### Films that contain silicon and their mean nearest-neighbour distance, work function and density of states near the Fermi level

This table holds the mean nearest-neighbour distance, work function and density of states near the Fermi level of 14 films that contain silicon. The numbers come from PBEsol calculations run in GPAW.

| crystal | crystal structure | film | mean nearest-neighbour distance (Å) | work function (eV) | DOS within 0.2 eV of the Fermi level (states/eV per atom) |
|---|---|---|---|---|---|
| Ba3Al2Si2(100) | Immm | 10.6 Å | 2.898 | 3.0 | 0.92 |
| HfTa2Ga2Si2Ge2(001) | – | 13 Å, Ga at the surface | 2.628 | 4.2 | 0.44 |
| HfMoSi(001) | Pnma | 4.1 Å | 2.578 | 4.4 | 0.88 |
| WMoSi4(100) | – | 8 Å, Si at the surface | 2.539 | 4.5 | 0.57 |
| RuSi(110) | CsCl type | 12.4 Å | 2.474 | 5.1 | 0.31 |
| TiTaSi4(010) | Amm2 | 7.1 Å | 2.471 | 4.7 | 0.47 |
| TiNbSi4(010) | P2_1/m | 7.1 Å | 2.465 | 4.4 | 0.42 |
| TiSi2(001) | – | 7 Å, Si at the surface | 2.458 | 4.5 | 0.46 |
| CoPtSi4(101) | P4/mmm | 9.6 Å | 2.325 | 5.0 | 0.21 |
| CoNi2Si6(001) | Immm | 22.7 Å | 2.302 | 4.9 | 0.16 |
| FeSiGe(010) | Ima2 | 5.7 Å | 2.292 | 4.6 | 0.59 |
| CoNiSiGe(001) | P2_1 | 9.0 Å | 2.282 | 4.7 | 0.65 |
| Si4GeC(11-20) | P3m1 | 5.5 Å | 2.109 | 4.8 | 0.30 |
| Si2GeC(10-10) | P6_3mc | 14.7 Å | 2.024 | 4.9 | 0.23 |

Crystals with a larger work function tend to have a lower density of states near the Fermi level. Take CoNiSiGe(001) and HfTa2Ga2Si2Ge2(001). The work function of CoNiSiGe(001) is larger (4.7 eV vs. 4.2 eV), but its density of states near the Fermi level is higher (0.65 states/eV per atom vs. 0.44 states/eV per atom). This goes against the trend. The density of states near the Fermi level is highest for Ba3Al2Si2(100) (0.92 states/eV per atom) and lowest for CoNi2Si6(001) (0.16 states/eV per atom).